# Calculated distance to the site's neighbours, change in volume per atom, maximum atomic spin moment and substitution energy for point defects in crystals that contain oxygen

The table lists distance to the site's neighbours, change in volume per atom, maximum atomic spin moment and substitution energy for 7 point defects in crystals that contain oxygen, calculated with PBE in Quantum ESPRESSO.

\begin{tabular}{lrrrrrr}
\hline
crystal & crystal structure & defect & mean distance to neighbours (Å) & change in volume (\%) & max. spin moment of an atom (μB) & substitution energy (eV) \\
\hline
Si2N2O & Cmc2\_1 & C-doped, cell of 30 atoms & 1.820 & 1.44 & 0.399 & 3.470 \\
VO & R-3m & Mo-doped, cell of 32 atoms & 2.205 & 0.53 & 1.804 & 2.763 \\
MgHfAl2O6 & Imm2 & Bi-doped, cell of 40 atoms & 2.478 & 2.98 & 0.087 & 5.847 \\
Mn3O4 & I4\_1/amd & Cu-doped, cell of 28 atoms & 2.041 & -2.37 & 3.723 & 1.445 \\
NbMnO4 & Cmmm & Hf-doped, cell of 24 atoms & 2.073 & 1.24 & 3.466 & -5.230 \\
Y2O3 & Ia-3 & Mg-doped, cell of 40 atoms & 2.236 & -1.13 & 0.069 & 5.234 \\
ZnBeO2 & I-42d & Au-doped, cell of 40 atoms & 2.194 & 1.61 & 0.345 & 4.653 \\
\hline
\end{tabular}

The highest substitution energy is found for Bi-doped MgHfAl2O6 and the lowest substitution energy for Hf-doped NbMnO4, at 5.847 eV and -5.230 eV. A higher substitution energy generally goes with a smaller maximum atomic spin moment in this set. The trend does not hold for Bi-doped MgHfAl2O6 and Mg-doped Y2O3. With 5.847 eV against 5.234 eV, the substitution energy of Bi-doped MgHfAl2O6 is higher, while its maximum atomic spin moment, 0.087 μB against 0.069 μB, is larger.

Energies are given for neutral defects, referenced to the pure elements as the source and sink of atoms.